# Work function and density of states near the Fermi level of films with (100) faces

The table below holds 7 films with (100) faces. Its columns give the work function and density of states near the Fermi level. The values come from calculations with SOGGA in VASP. Before these calculations, all structures had been relaxed with r2SCAN.

| crystal | crystal structure | film | work function (eV) | DOS within 0.2 eV of the Fermi level (states/eV per atom) |
|---|---|---|---|---|
| Ni2PtRu3(100) | Pmma | 7.4 Å | 5.12 | 1.71 |
| V8N(100) | P4_2/mnm | 17.2 Å | 4.67 | 1.07 |
| Nb8Au(100) | I4/mmm | 4.8 Å | 3.66 | 0.94 |
| Ti2MoGe2(100) | P4/mbm | 13.2 Å | 4.24 | 0.72 |
| InSnBi(100) | I4mm | 3.6 Å | 3.96 | 0.60 |
| Cu3SbTe4(100) | I-42m | 15.1 Å | 4.86 | 0.54 |
| ThPt2B2C(100) | I4/mmm | 3.8 Å | 4.41 | 0.45 |

The highest density of states near the Fermi level in the table is that of Ni2PtRu3(100). The lowest is that of ThPt2B2C(100). There is no clear tendency linking the work function to the density of states near the Fermi level here.